Table of density and volume per atom for crystals that contain nitrogen

The values in the following table are density and volume per atom for 11 crystals that contain nitrogen, all computed with PET-MAD-S 1.6 in UPET.

| crystal | structure | density (g/cm³) | volume per atom (Å³) |
|---|---|---|---|
| YAl2N3 | Cmc2_1 | 4.110 | 12.450 |
| AlGaPN | Pm | 3.868 | 15.207 |
| ZnCd2C3N6 | C2/m | 4.645 | 12.223 |
| PtN2 | Pa-3 | 13.187 | 9.364 |
| Zr2N2O | Pnma | 6.686 | 11.248 |
| MgHfN2 | R-3m | 8.575 | 11.174 |
| TiTaNbN3 | C2/c | 9.778 | 10.295 |
| CdGePN | P3m1 | 5.257 | 18.165 |
| Ti3AlN | Pm-3m | 4.388 | 13.971 |
| HfNb2CN2 | I4/mmm | 9.905 | 11.298 |
| In4As3N | Pmm2 | 5.904 | 24.539 |

The largest volume per atom in the table belongs to In4As3N (24.539 Å³), the smallest to PtN2 (9.364 Å³). Broadly, a larger volume per atom comes with a lower density in this table, although the pattern is not strict. For In4As3N and YAl2N3 the order is different: In4As3N has the larger volume per atom (24.539 Å³ versus 12.450 Å³), while its density (5.904 g/cm³) is higher than that of YAl2N3 (4.110 g/cm³). One might expect In4As3N to be less dense than YAl2N3, given its larger volume per atom. It is denser because its atoms are heavier on average: 87.26 u versus 30.82 u. With density being mean atomic mass over volume per atom, that is the full explanation.